**Crystals that contain sulfur compared by degree of spin polarisation near the Fermi level and formation energy**

Below are 10 crystals that contain sulfur. For each, the table gives degree of spin polarisation near the Fermi level and formation energy, calculated with PBE in Quantum ESPRESSO 7.5.

```json
[
  {"crystal": "MnCoTe2S2", "structure": "Pm", "degree of spin polarisation (%)": 22.31, "formation energy (eV/atom)": -0.2276},
  {"crystal": "Mn3TeS2", "structure": "P3m1", "degree of spin polarisation (%)": 54.18, "formation energy (eV/atom)": -0.3351},
  {"crystal": "Li2Cu2MoS4", "structure": "I-42m", "degree of spin polarisation (%)": 80.01, "formation energy (eV/atom)": -0.5302},
  {"crystal": "VCuS2", "structure": "P-3m1", "degree of spin polarisation (%)": 91.93, "formation energy (eV/atom)": -0.5503},
  {"crystal": "YFeAsS", "structure": "P4/nmm", "degree of spin polarisation (%)": 52.03, "formation energy (eV/atom)": -0.9052},
  {"crystal": "ZrCrS2", "structure": "Pmm2", "degree of spin polarisation (%)": 35.73, "formation energy (eV/atom)": -0.9927},
  {"crystal": "CaMnS3", "structure": "I4/m", "degree of spin polarisation (%)": 55.32, "formation energy (eV/atom)": -1.0488},
  {"crystal": "TaCrS2O2", "structure": "Cmmm", "degree of spin polarisation (%)": 56.23, "formation energy (eV/atom)": -1.4527},
  {"crystal": "Y2MgTiS6", "structure": "P-6m2", "degree of spin polarisation (%)": 3.72, "formation energy (eV/atom)": -1.5631},
  {"crystal": "LaCrSO2", "structure": "P4/mmm", "degree of spin polarisation (%)": 91.90, "formation energy (eV/atom)": -1.9725}
]
```

Compare formation energy with degree of spin polarisation near the Fermi level. No clear pattern emerges in this table. VCuS2 has the highest degree of spin polarisation near the Fermi level in the table, at 91.93 %. Y2MgTiS6 has the lowest degree of spin polarisation near the Fermi level, at 3.72 %.